# Fermi velocity and density of states near the Fermi level of crystals of two elements

For 10 crystals of two elements, the Fermi velocity and density of states near the Fermi level were calculated with optB88-vdW, using SIESTA 5.4.2, and are listed in the table. Structural relaxation was done beforehand, with r2SCAN. The column for mean atomic mass needs no calculation, since the formula determines it.

| crystal | structure | mean Fermi velocity (×10⁵ m/s) | DOS within 0.2 eV of the Fermi level (states/eV per atom) | mean atomic mass (u) |
|---|---|---|---|---|
| Si3Sn | Fm-3m | 12.8 | 0.539 | 51 |
| Ag3Sn | Fm-3m | 11.6 | 0.221 | 111 |
| ZrN | rock salt | 10.2 | 0.333 | 53 |
| Pd3Sn | Fm-3m | 8.3 | 0.419 | 109 |
| AlNi | CsCl type | 7.6 | 0.401 | 43 |
| WMo | Cmme | 7.1 | 0.570 | 140 |
| AlNi | R-3m | 6.4 | 0.391 | 43 |
| Ni3Sn | Fm-3m | 4.7 | 0.688 | 74 |
| AuW | CsCl type | 3.7 | 1.305 | 190 |
| CoPt3 | Cu3Au type | 3.1 | 1.484 | 161 |

Crystals with a higher density of states near the Fermi level tend to have a lower Fermi velocity. Compare Si3Sn with AlNi (R-3m): the density of states near the Fermi level is 0.539 states/eV per atom for Si3Sn and 0.391 states/eV per atom for AlNi (R-3m), so Si3Sn has the higher density of states near the Fermi level. Its Fermi velocity, however, is higher, 12.8 ×10⁵ m/s against 6.4 ×10⁵ m/s.

Of all entries, CoPt3 shows the lowest Fermi velocity, 3.1 ×10⁵ m/s, while Si3Sn shows the highest, 12.8 ×10⁵ m/s. The 4 crystals that contain tin have a mean Fermi velocity of 9.3 ×10⁵ m/s, while the others have a mean of 6.3 ×10⁵ m/s.